## Calculated Fermi velocities for crystals that contain silver

What follows is a table of Fermi velocities for 13 crystals that contain silver, computed with r2SCAN in VASP. The crystal structures had been relaxed with PBEsol before these calculations. Keep in mind that the mean atomic mass is simply worked out from the formula.

\begin{tabular}{lrr}
\hline
crystal & mean Fermi velocity (×10⁵ m/s) & mean atomic mass (u) \\
\hline
AgAu2Sb (P-6m2) & 8.7 & 156 \\
Ag2AuSn (Heusler) & 12.0 & 133 \\
CuAgAuSn (P3m1) & 9.7 & 122 \\
TlAgSe2 (P3m1) & 2.7 & 118 \\
CdAg2 (I4/mmm) & 14.2 & 109 \\
Cu2AgAu (P3m1) & 11.9 & 108 \\
NiAgPdSn (P3m1) & 4.0 & 98 \\
NiAg2 (Immm) & 5.1 & 91 \\
YAgTeO (R3m) & 2.7 & 85 \\
TiAg (P4/nmm) & 4.7 & 78 \\
Mg2CdAg (Heusler) & 13.3 & 67 \\
AlCu2Ag (P-6m2) & 10.1 & 65 \\
Al2CuAg (P3m1) & 8.9 & 56 \\
\hline
\end{tabular}

Mean atomic mass and Fermi velocity show no clear relation here.